Below are the calculated mean nearest-neighbour distance and minimum direct gap of 18 crystals of three elements. All values were obtained with PBEsol in VASP.

| crystal | mean nearest-neighbour distance (Å) | minimum direct gap (eV) |
|---|---|---|
| Mg6Te5Se (P3m1) | 2.73 | 2.0 |
| ZrTi2O6 (C222) | 1.82 | 3.8 |
| Zr3SiO8 (Amm2) | 1.91 | 3.5 |
| Ga3B2P5 (R3m) | 2.13 | 0.6 |
| LiS3I (P6_3) | 2.39 | 1.8 |
| ZnSnO3 (Pca2_1) | 2.02 | 0.7 |
| ScNbO4 (Pmn2_1) | 1.96 | 2.6 |
| Zr3TiO8 (P-43m) | 2.00 | 3.4 |
| Ca4Bi2O (I4/mmm) | 2.69 | 1.0 |
| SiPbO4 (Pmn2_1) | 1.89 | 0.3 |
| WSi2O6 (C222) | 1.66 | 0.7 |
| ZrHfSe4 (P4/nbm) | 2.63 | 0.3 |
| TiSnO3 (R-3) | 1.96 | 1.5 |
| AlBAs2 (R3m) | 2.18 | 0.5 |
| SrHfO3 (P4/mbm) | 2.17 | 3.8 |
| Cd4Se3S (R3m) | 2.59 | 0.5 |
| CsNbO3 (Amm2) | 2.06 | 4.2 |
| K3LaI6 (Fm-3m) | 3.40 | 3.2 |

No consistent relation between the mean nearest-neighbour distance and the minimum direct gap is apparent here.